# Crystals that contain bromine compared by formation energy and mean nearest-neighbour distance

Calculations with LDA in GPAW give the formation energy and mean nearest-neighbour distance shown here. The set holds 9 crystals that contain bromine. The mean atomic mass is not a calculated result. It follows from the formula.

| crystal | structure | mean atomic mass (u) | formation energy (eV/atom) | mean nearest-neighbour distance (Å) |
|---|---|---|---|---|
| Mg2PBr | P-6m2 | 39.87 | -0.852 | 2.618 |
| TaAsBr | P-3m1 | 111.93 | -0.550 | 2.598 |
| CsPbBr3 | I4/mcm | 115.96 | -1.546 | 3.050 |
| TaPBr | P-3m1 | 97.28 | -0.646 | 2.544 |
| LiAlPBr | R3m | 36.20 | -0.306 | 2.338 |
| Cs2Ge2I2Br3Cl | P1 | 94.00 | -1.348 | 2.847 |
| CsPbI2Br | Pmmm | 134.76 | -1.357 | 3.218 |
| K4I2BrCl | Cm | 65.69 | -1.907 | 3.173 |
| Mg2GePBr3 | P4/mmm | 55.99 | -1.009 | 2.671 |

At the top of the range is LiAlPBr, with the highest formation energy: -0.306 eV/atom. At the bottom is K4I2BrCl, with -1.907 eV/atom. As a rule, a larger mean nearest-neighbour distance goes with a lower formation energy. Some crystals may not follow it. TaAsBr goes against this. Its mean nearest-neighbour distance is larger than that of TaPBr, 2.598 Å against 2.544 Å. Yet its formation energy is higher: -0.550 eV/atom against -0.646 eV/atom.

These results say nothing about whether the crystals can all be made. Some are known only on paper.